## Mean nearest-neighbour distance and transverse speed of sound computed for crystals of three elements

Table 1 gives calculated values of mean nearest-neighbour distance and transverse speed of sound for 6 crystals of three elements. The calculations used PET-OMat-S and were run in UPET.

```
crystal    structure  mean nearest-neighbour distance (Å)  transverse speed of sound (km/s)
Hf3Ga3Mo2   P6_3/mcm                                 2.71                               2.5
CdSnAs2        I-42d                                 2.67                               1.9
GaIn2As3       I-4m2                                 2.60                               2.3
Al6CoCu2       P-3m1                                 2.45                               3.1
Sc4GaN5         I4/m                                 2.22                               5.2
HfTaO4       P-42_1m                                 2.05                               3.0
```

The data show a tendency for the transverse speed of sound and the mean nearest-neighbour distance to move in opposite directions. A crystal with a higher transverse speed of sound mostly has a smaller mean nearest-neighbour distance. The trend does not hold for Hf3Ga3Mo2 relative to CdSnAs2. The transverse speed of sound is higher for Hf3Ga3Mo2 (2.5 km/s) than for CdSnAs2 (1.9 km/s). The mean nearest-neighbour distance of Hf3Ga3Mo2 (2.71 Å) is nonetheless larger than that of CdSnAs2 (2.67 Å).